**Calculated volume per atom and band gap for crystals that contain sulfur**

Below are 14 crystals that contain sulfur. For each one, the table gives volume per atom and band gap. The values come from r2SCAN calculations in VASP.

| crystal | structure | volume per atom (Å³) | band gap (eV) |
|---|---|---|---|
| HfGe3Sn2S9 | Cmmm | 25.18 | 0.00 |
| Zn3Se2S | R3 | 21.65 | 2.08 |
| Na4Mg2SeS3 | Amm2 | 25.39 | 3.03 |
| ZnCdHgS3 | P3m1 | 23.62 | 0.89 |
| SrBi2S6 | P-31m | 28.18 | 0.23 |
| Li2S | antifluorite | 15.31 | 3.85 |
| Zr2TeS3 | C2 | 33.96 | 1.50 |
| ZrTi7S8 | P-6m2 | 15.29 | 0.00 |
| Hg4Sn2TeS5 | P3m1 | 23.11 | 0.00 |
| V2MoS6 | P4_2/mnm | 17.78 | 0.00 |
| SnSO | P2_13 | 15.71 | 0.55 |
| YTlS2 | P6_3/mmc | 26.18 | 1.75 |
| ZrHfS4 | Cmmm | 22.87 | 0.61 |
| Zn4SeS3 | Pmm2 | 20.30 | 2.35 |

There is no clear link between volume per atom and band gap in these data. The volume per atom ranges from 15.29 Å³ for ZrTi7S8 to 33.96 Å³ for Zr2TeS3. Compare Li2S and ZrTi7S8. The volume per atom is almost equal (15.31 Å³, 15.29 Å³). The band gap is not (3.85 eV, 0.00 eV).